### Results for crystals of space group R3c that contain oxygen: mean nearest-neighbour distance and lattice parameter c

The values below were calculated, not measured. They cover mean nearest-neighbour distance and lattice parameter c for 10 crystals of space group R3c that contain oxygen and were obtained with SevenNet-0+D3(BJ) in SevenNet.

| crystal | mean nearest-neighbour distance (Å) | c (Å) |
|---|---|---|
| ScAlO3 | 1.91 | 13.2244 |
| NaNbO3 | 2.00 | 13.8934 |
| HfCdO3 | 2.09 | 14.3904 |
| ZrCdO3 | 2.11 | 14.6251 |
| MgZrO3 | 2.05 | 14.3225 |
| LiTaO3 | 1.95 | 13.8399 |
| LuAlO3 | 1.94 | 12.8317 |
| MgTiO3 | 1.90 | 13.7894 |
| CdTiO3 | 1.95 | 13.7301 |
| AlInO3 | 1.94 | 13.3722 |

In mean nearest-neighbour distance, the table spanned 1.90 Å (MgTiO3) to 2.11 Å (ZrCdO3). A tendency showed between mean nearest-neighbour distance and lattice parameter c: the two mostly rose together. Against this tendency, LuAlO3 had a larger mean nearest-neighbour distance than MgTiO3 (1.94 Å and 1.90 Å) but a smaller lattice parameter c (12.8317 Å and 13.7894 Å).